# Films that contain niobium: surface energy and band gap

The table below lists surface energy and band gap for 10 films that contain niobium, all calculated with r2SCAN in VASP.

| crystal | crystal structure | film | surface energy (J/m²) | band gap (eV) |
|---|---|---|---|---|
| Nb2Mo3(110) | I4/mmm | 6.7 Å | 2.86 | 0.000 |
| Sc2TaNbO8(001) | Immm | 3.4 Å | 1.07 | 2.570 |
| Zr3HfNbN5(010) | Imm2 | 4.5 Å | 1.52 | 0.000 |
| NbInO4(001) | P2/c | 10.3 Å | 1.37 | 3.138 |
| NbSi2BiO8(100) | I-4m2 | 6.8 Å | 0.57 | 2.513 |
| TiNbCu2(110) | P4mm | 6.6 Å | 2.10 | 0.000 |
| TaNbO5(010) | P2_1/m | 5.7 Å | 0.78 | 2.732 |
| NbN(10-10) | NiAs type | 12.8 Å | 2.45 | 0.000 |
| TaNbN2(110) | Cmc2_1 | 8.2 Å | 3.09 | 0.000 |
| NbCrO4(100) | I-4m2 | 7.7 Å | 0.87 | 1.338 |

The 5 crystals that contain oxygen have a mean band gap of 2.458 eV. For the others the mean is 0.000 eV. Band gap and surface energy tend to move in opposite directions here: where the band gap is larger, the surface energy is mostly lower. Compare NbInO4(001) with NbSi2BiO8(100): band gap is 3.138 eV and 2.513 eV, surface energy is 1.37 J/m² and 0.57 J/m². So NbInO4(001) has the larger band gap but the higher surface energy.